Here we have calculated the minimum direct gap, effective electron mass, volume per atom and formation energy for 10 crystals that contain zinc, using PBE as the method and ABINIT 10.8.3 as the program, and collected the results in a table.

```
crystal,minimum direct gap (eV),electron mass (mₑ),volume per atom (Å³),formation energy (eV/atom)
NaZnF3 (cubic perovskite),5.229,0.46,13.270,-2.4691
MgZnCdO3 (Imm2),0.805,0.19,13.638,-1.6458
ZnBeS2 (I-42d),3.225,0.40,17.093,-0.9357
ZnBeSe2 (I-42d),2.422,0.17,20.210,-0.7479
CdZnS2 (P-4m2),1.351,0.14,22.946,-0.7204
ZnHgS2 (P3m1),0.371,0.06,23.371,-0.4391
MgZnSe2 (P3m1),1.574,0.14,25.261,-0.9733
ZnPbS2 (P-4m2),1.588,0.35,27.229,-0.4984
MgZnTe2 (P3m1),1.375,0.12,31.983,-0.6586
ZnPbTe2 (P-4m2),1.272,0.24,38.239,-0.2782
```

As a rule of thumb for this table, a larger minimum direct gap mostly comes with a larger effective electron mass, even if not every pair of crystals follows it. We should not expect the rule to hold for every pair. For MgZnSe2 and ZnPbTe2, the minimum direct gap values are 1.574 eV and 1.272 eV, so MgZnSe2 has the larger one, but the effective electron mass values are 0.14 mₑ and 0.24 mₑ, and the effective electron mass of MgZnSe2 is smaller. Two crystals can be alike in one property and quite different in another. MgZnSe2 and ZnPbS2 have nearly the same minimum direct gap, 1.574 eV and 1.588 eV, but their effective electron mass differs clearly, at 0.14 mₑ and 0.35 mₑ. If we sort the table by effective electron mass, NaZnF3 comes out on top with 0.46 mₑ, and ZnHgS2 sits at the bottom with 0.06 mₑ. Keep in mind that PBE tends to overestimate volumes a little, which makes the densities come out slightly too low.